### Calculated electron affinity and band gap for single layers that contain selenium

Here we collect 6 single layers that contain selenium. For each, the electron affinity and band gap were calculated with revPBE, using GPAW. We take the crystal structures as relaxed earlier with PBEsol.

| crystal | electron affinity (eV) | band gap (eV) |
|---|---|---|
| BiAsTeSe2 | 4.464 | 0.8 |
| Ga3Te2Se | 3.352 | 1.7 |
| GeSnSe4 | 5.312 | 0.3 |
| HfSe2 | 4.852 | 0.4 |
| ScBiTeSe2 | 4.910 | 0.8 |
| BiSbTeSe2 | 4.321 | 1.0 |

There is a general tendency for the band gap to be smaller in crystals whose electron affinity is larger. An exception appears with ScBiTeSe2 and HfSe2. The band gap of ScBiTeSe2 is larger (0.8 eV, against 0.4 eV for HfSe2), even though ScBiTeSe2 has the larger electron affinity (4.910 eV, against 4.852 eV). Among these crystals, GeSnSe4 has the largest electron affinity, at 5.312 eV, and Ga3Te2Se the smallest electron affinity, at 3.352 eV.